The table lists Debye temperature and shear modulus for 16 crystals of three elements. I calculated every value with MACE-MPA-0, running MACE.

<table>
<tr><th>crystal</th><th>structure</th><th>elastic Debye temperature (K)</th><th>shear modulus (GPa)</th></tr>
<tr><td>Ti2VC3</td><td>I4/mmm</td><td>956.60</td><td>199.2</td></tr>
<tr><td>Mo3Si4Ge2</td><td>Fmm2</td><td>641.29</td><td>158.4</td></tr>
<tr><td>TiGeO4</td><td>Cmmm</td><td>719.38</td><td>111.4</td></tr>
<tr><td>CrNi6Mo</td><td>P2_1/m</td><td>483.18</td><td>96.8</td></tr>
<tr><td>CoPtSi2</td><td>Pmn2_1</td><td>419.51</td><td>85.9</td></tr>
<tr><td>SiSnC2</td><td>P-4m2</td><td>556.39</td><td>84.5</td></tr>
<tr><td>Ta2Cd2O7</td><td>Fd-3m</td><td>455.93</td><td>84.2</td></tr>
<tr><td>ScAlO3</td><td>C2/m</td><td>711.48</td><td>81.0</td></tr>
<tr><td>AlCo2Rh</td><td>Pmmm</td><td>438.18</td><td>77.0</td></tr>
<tr><td>GaIn2N3</td><td>Cm</td><td>419.11</td><td>61.7</td></tr>
<tr><td>CoCu2Ag</td><td>C2/m</td><td>316.81</td><td>46.2</td></tr>
<tr><td>Zn5CoO6</td><td>Cm</td><td>393.71</td><td>39.8</td></tr>
<tr><td>LaSeO</td><td>Cmce</td><td>287.07</td><td>34.8</td></tr>
<tr><td>Li2CeP2</td><td>P4/nmm</td><td>339.85</td><td>29.4</td></tr>
<tr><td>Si2Ge3Sn</td><td>I-4m2</td><td>287.44</td><td>28.1</td></tr>
<tr><td>MnTlF3</td><td>cubic perovskite</td><td>265.45</td><td>26.4</td></tr>
</table>

- On the whole, the Debye temperature rises with the shear modulus in this table.
- Compare CrNi6Mo with ScAlO3. The shear modulus of CrNi6Mo is higher (96.8 GPa against 81.0 GPa), and still its Debye temperature of 483.18 K is lower than that of ScAlO3, which is 711.48 K.
- The highest Debye temperature belongs to Ti2VC3 (956.60 K), while MnTlF3 has the lowest (265.45 K).